Table of density, band gap and volume per atom for crystals of space group C2/c

For 8 crystals of space group C2/c, density, band gap and volume per atom were calculated with PBE using VASP 6.6.1. The results are given below. Mean atomic mass is listed for reference. It is determined by the formula and not by the calculations.

| crystal | mean atomic mass (u) | density (g/cm³) | band gap (eV) | volume per atom (Å³) |
|---|---|---|---|---|
| Sn | 119 | 6.8 | 0.00 | 28.8 |
| Pd | 106 | 11.0 | 0.00 | 16.0 |
| Br | 80 | 3.3 | 1.36 | 40.5 |
| Ga | 70 | 6.0 | 0.00 | 19.2 |
| MoS2 | 53 | 4.1 | 1.46 | 21.7 |
| CuO | 40 | 5.9 | 0.00 | 11.1 |
| BaH4Br2O2 | 37 | 3.7 | 4.33 | 16.6 |
| NaH3 | 7 | 0.7 | 3.00 | 15.5 |

Crystals with a larger band gap mostly have a lower density. Compare MoS2 (band gap 1.46 eV, density 4.1 g/cm³) with Br (band gap 1.36 eV, density 3.3 g/cm³). Here the crystal with the larger band gap has the higher density.

PBE usually underestimates band gaps relative to measurement.